### Crystals that contain carbon: calculated density, formation energy and mean nearest-neighbour distance

This table gives density, formation energy and mean nearest-neighbour distance for 11 crystals that contain carbon. The values are not measured. They were calculated with PET-OMat-S, using UPET. Only the mean atomic mass does not come from the calculations. It is computed from the formula.

\begin{tabular}{lrrrrr}
\hline
crystal & structure & density (g/cm³) & formation energy (eV/atom) & mean nearest-neighbour distance (Å) & mean atomic mass (u) \\
\hline
LiC & P6\_3/mmc & 1.38 & 2.00 & 1.9883 & 9 \\
CaC2 & I4/mmm & 2.20 & -0.08 & 1.6964 & 21 \\
Si3C2 & Imm2 & 3.01 & -0.02 & 1.9476 & 22 \\
Si8GeSnC10 & C222 & 3.99 & -0.06 & 1.9175 & 27 \\
Ti4Al2CN & P-3m1 & 4.13 & -0.97 & 2.2853 & 34 \\
TiRuCN & P3m1 & 7.14 & -0.20 & 2.0333 & 44 \\
Nb3C2 & P6\_3/mmc & 7.36 & -0.36 & 2.1827 & 61 \\
Ta3NbCr2C6 & Pmm2 & 10.54 & -0.31 & 2.1646 & 68 \\
NbWCN & P4/mmm & 11.62 & -0.21 & 2.1971 & 76 \\
IrCo3C & Pm-3m & 11.73 & 0.27 & 2.0457 & 76 \\
ZrTa2C3 & P2\_1/m & 11.52 & -0.78 & 2.2520 & 82 \\
\hline
\end{tabular}

Crystals with a larger mean nearest-neighbour distance mostly have a lower formation energy. This is a tendency, not a strict rule. LiC and CaC2 do not follow this tendency. LiC has the larger mean nearest-neighbour distance (1.9883 Å against 1.6964 Å), but its formation energy is higher (2.00 eV/atom against -0.08 eV/atom). Of all crystals in the table, Ti4Al2CN has the largest mean nearest-neighbour distance and CaC2 the smallest.